**Table of shear modulus, lattice parameter a and electronic permittivity for crystals with the zinc-blende structure**

We computed the shear modulus, lattice parameter a and electronic permittivity of 10 crystals with the zinc-blende structure with r2SCAN in the unnamed code. The values are listed below.

| crystal | shear modulus (GPa) | a (Å) | electronic relative permittivity |
|---|---|---|---|
| AgBr | 2 | 6.2456 | 4.0 |
| MgTe | 14 | 6.4655 | 5.0 |
| ZnTe | 25 | 6.1137 | 7.8 |
| AlSb | 32 | 6.1774 | 10.2 |
| AlAs | 45 | 5.6780 | 8.2 |
| ScN | 48 | 4.8719 | 6.1 |
| AlP | 52 | 5.4786 | 7.3 |
| SiGe | 64 | 5.5455 | 12.9 |
| AlN | 132 | 4.3697 | 4.3 |
| GeC | 162 | 4.5679 | 7.5 |

In most cases, a larger lattice parameter a goes together with a lower shear modulus. A comparison of SiGe with ScN runs against this tendency: SiGe has a larger lattice parameter a (5.5455 Å against 4.8719 Å), and yet its shear modulus, 64 GPa, is higher than the 48 GPa of ScN. The highest shear modulus in the table belongs to GeC, with 162 GPa, and the lowest shear modulus to AgBr, with 2 GPa.